The table below covers 10 crystals of space group R3m. Its columns give the Young's modulus, transverse speed of sound, volume per atom and longitudinal speed of sound. None of these values was measured. They come from PET-OMat-S calculations in UPET 0.3.1.

| crystal | Young's modulus (GPa) | transverse speed of sound (km/s) | volume per atom (Å³) | longitudinal speed of sound (km/s) |
|---|---|---|---|---|
| ScAl2InN4 | 315.29 | 4.8 | 10.34 | 8.341 |
| CaMgFe4O8 | 176.15 | 4.0 | 11.79 | 7.460 |
| Ti4Co7Si3Ge3 | 266.89 | 3.9 | 12.78 | 6.795 |
| YZnFeO4 | 150.34 | 3.4 | 12.90 | 6.598 |
| TaVMoC2 | 329.07 | 3.6 | 11.56 | 6.494 |
| Hf3V2CN4 | 346.72 | 3.6 | 10.77 | 6.213 |
| In4CdP4S | 71.88 | 2.5 | 26.44 | 4.540 |
| DyLuZn17 | 111.30 | 2.4 | 15.97 | 4.166 |
| Zn2TeSe | 59.56 | 2.1 | 26.59 | 3.856 |
| Mg2Zn5Te6S | 45.66 | 1.9 | 29.51 | 3.675 |

Of all crystals here, Hf3V2CN4 has the highest Young's modulus: 346.72 GPa. Mg2Zn5Te6S has the lowest Young's modulus: 45.66 GPa. Crystals with a larger volume per atom tend to have a lower Young's modulus. Ti4Co7Si3Ge3 and CaMgFe4O8 break the pattern. Ti4Co7Si3Ge3 has the larger volume per atom, at 12.78 Å³ against 11.79 Å³. Its Young's modulus, 266.89 GPa, is higher than the 176.15 GPa of CaMgFe4O8. The mean Young's modulus is 91.72 GPa for the 4 crystals that contain zinc. It is 251.00 GPa for all the others.